Below are degree of spin polarisation near the Fermi level, maximum atomic spin moment and density of states near the Fermi level of 10 crystals of two elements. All values were calculated in the unnamed code with PBE. All calculations used structures relaxed earlier with PBEsol.

| crystal | degree of spin polarisation (%) | max. spin moment of an atom (μB) | DOS within 0.2 eV of the Fermi level (states/eV per atom) |
|---|---|---|---|
| Fe5Pt2 (C2/m) | 53.4 | 2.739 | 0.970 |
| CoMo7 (Cmmm) | 6.3 | 1.373 | 0.839 |
| Fe5Co2 (C2/m) | 9.9 | 2.571 | 0.673 |
| Ni3Pd (Cmmm) | 78.9 | 0.762 | 1.586 |
| FeCu (R-3m) | 41.4 | 2.327 | 0.875 |
| Mn7Co (Cmmm) | 74.5 | 2.119 | 1.526 |
| GaFe3 (Cu3Au type) | 14.4 | 2.355 | 0.496 |
| CoW7 (Cmmm) | 14.4 | 1.400 | 0.684 |
| Fe5Ni2 (C2/m) | 18.2 | 2.399 | 1.016 |
| Fe7Co (Cmmm) | 32.7 | 2.397 | 0.872 |

Crystals with a higher density of states near the Fermi level mostly have a higher degree of spin polarisation near the Fermi level. The trend does not hold for CoMo7 and GaFe3. CoMo7 has the higher density of states near the Fermi level, 0.839 states/eV per atom against 0.496 states/eV per atom, but its degree of spin polarisation near the Fermi level is lower, 6.3 % against 14.4 %. Averaged over the 6 crystals that contain iron, the density of states near the Fermi level is 0.817 states/eV per atom. Over the others it is 1.159 states/eV per atom. Of all entries, Ni3Pd has the highest density of states near the Fermi level and GaFe3 the lowest density of states near the Fermi level, at 1.586 states/eV per atom and 0.496 states/eV per atom.